Calculations with PBE in SIESTA give the maximum atomic spin moment, density of states near the Fermi level and degree of spin polarisation near the Fermi level of the 7 crystals that contain silver listed in the table below. The geometry of each crystal comes from an earlier relaxation with PBEsol, which is a different method from the one used here. The mean atomic mass in the table is not a result of the calculations. It follows directly from the formula.

| crystal | structure | max. spin moment of an atom (μB) | DOS within 0.2 eV of the Fermi level (states/eV per atom) | degree of spin polarisation (%) | mean atomic mass (u) |
|---|---|---|---|---|---|
| ScV2AgO6 | I-42m | 0.996 | 0.4 | 95.2 | 35 |
| Fe3Ag3Sb2 | P4mm | 2.665 | 0.5 | 26.1 | 92 |
| CoAg | P4/nmm | 1.661 | 0.7 | 57.4 | 83 |
| Fe2CoAg | Cmmm | 2.755 | 0.5 | 45.2 | 70 |
| Co3Ag3Sb2 | P4mm | 1.663 | 1.0 | 59.4 | 93 |
| VMnAg5 | Cm | 4.117 | 0.8 | 48.6 | 92 |
| CoCuAg2 | Ama2 | 1.583 | 0.7 | 57.4 | 85 |

A higher mean atomic mass mostly goes together with a higher density of states near the Fermi level in this table, although some crystals depart from this. Fe3Ag3Sb2 is an exception: its mean atomic mass is higher than that of CoAg (92 u against 83 u), yet its density of states near the Fermi level is lower, 0.5 states/eV per atom against 0.7 states/eV per atom.

For Fe3Ag3Sb2 the mean atomic mass is 92 u, for Co3Ag3Sb2 it is 93 u, hardly different. The density of states near the Fermi level of the two, 0.5 states/eV per atom and 1.0 states/eV per atom, differs clearly. Of all the crystals in the table, Co3Ag3Sb2 has the highest density of states near the Fermi level, 1.0 states/eV per atom, and ScV2AgO6 the lowest, 0.4 states/eV per atom.